The table below lists the band gap, mean nearest-neighbour distance and density of 9 crystals of two elements, calculated with PBE+D4 in CP2K. The column for mean atomic mass requires no calculation, since it is determined by the chemical formula.

| crystal | structure | band gap (eV) | mean nearest-neighbour distance (Å) | density (g/cm³) | mean atomic mass (u) |
|---|---|---|---|---|---|
| CsAu | CsCl type | 0.992 | 3.7362 | 6.822 | 165 |
| K2Te | antifluorite | 2.129 | 3.5481 | 2.485 | 69 |
| CdHg2 | I4/mmm | 0.000 | 2.9807 | 12.201 | 171 |
| CdSe | WC type | 0.000 | 2.8816 | 6.683 | 96 |
| LiAg | CsCl type | 0.000 | 2.7079 | 6.229 | 57 |
| MgSe | zinc blende | 2.386 | 2.5867 | 3.218 | 52 |
| SeS2 | C2 | 1.197 | 2.1530 | 3.425 | 48 |
| HgO | P3_221 | 1.076 | 2.0836 | 10.569 | 108 |
| AlN | wurtzite | 4.293 | 1.8843 | 3.289 | 20 |

The crystals CsAu and AlN mark the two ends of the range in mean nearest-neighbour distance, with 3.7362 Å and 1.8843 Å, respectively. The mean nearest-neighbour distance and the mean atomic mass show a broad tendency to go together. Crystals with a larger mean nearest-neighbour distance mostly also have a higher mean atomic mass. Against this tendency, LiAg has a larger mean nearest-neighbour distance than HgO (2.7079 Å and 2.0836 Å) but a lower mean atomic mass (57 u and 108 u).